### Band gap and formation energy in crystals of four elements

Calculations with vdW-DF-C09 in SIESTA gave the band gap and formation energy of 16 crystals of four elements. The table shows the results. The mean atomic mass is set by the formula of each crystal. The calculations do not affect it.

<table>
<tr><th>crystal</th><th>mean atomic mass (u)</th><th>band gap (eV)</th><th>formation energy (eV/atom)</th></tr>
<tr><td>NaCNO (R3m)</td><td>16</td><td>4.431</td><td>-1.0906</td></tr>
<tr><td>Ba2SrHf3O9 (Cmmm)</td><td>69</td><td>3.538</td><td>-3.7068</td></tr>
<tr><td>Li2TaSbO6 (R-3)</td><td>41</td><td>2.615</td><td>-2.3345</td></tr>
<tr><td>NaLaTi2O6 (P4/mmm)</td><td>35</td><td>1.961</td><td>-3.3669</td></tr>
<tr><td>SiGeSn2O8 (C2/m)</td><td>39</td><td>0.891</td><td>-2.0159</td></tr>
<tr><td>Al4Te2SeS (P3m1)</td><td>59</td><td>0.865</td><td>-0.5601</td></tr>
<tr><td>Ba2SrSn3O9 (Cmmm)</td><td>57</td><td>0.389</td><td>-2.4260</td></tr>
<tr><td>YSc2Al2N5 (I4mm)</td><td>30</td><td>0.379</td><td>-1.8830</td></tr>
<tr><td>Sc2GeSb2Te7 (P-3m1)</td><td>108</td><td>0.220</td><td>-0.5703</td></tr>
<tr><td>CuAgSi4P6 (Cm)</td><td>39</td><td>0.000</td><td>-0.1233</td></tr>
<tr><td>Hg4SnTeSe4 (R3m)</td><td>136</td><td>0.000</td><td>-0.2910</td></tr>
<tr><td>Al2InP2N (P3m1)</td><td>41</td><td>0.000</td><td>-0.3575</td></tr>
<tr><td>Sr2IrS2O2 (Imm2)</td><td>66</td><td>0.000</td><td>-1.7411</td></tr>
<tr><td>InB7As3P5 (Cm)</td><td>36</td><td>0.000</td><td>-0.1045</td></tr>
<tr><td>Zr5AlSiC3 (R3m)</td><td>55</td><td>0.000</td><td>-0.8907</td></tr>
<tr><td>Al2BP2N (P3m1)</td><td>23</td><td>0.000</td><td>-0.6059</td></tr>
</table>

In most cases, a higher formation energy comes with a smaller band gap. NaCNO and Ba2SrSn3O9 go against this trend. NaCNO has the higher formation energy of the two, -1.0906 eV/atom against -2.4260 eV/atom. Yet its band gap is larger: 4.431 eV against 0.389 eV. Al4Te2SeS and Sr2IrS2O2 also break the trend. Al4Te2SeS has the higher formation energy, -0.5601 eV/atom compared with -1.7411 eV/atom. But its band gap, 0.865 eV, is larger than the 0.000 eV of Sr2IrS2O2. The mean band gap is 1.975 eV for the 7 crystals that contain oxygen. It is 0.163 eV for the remaining ones.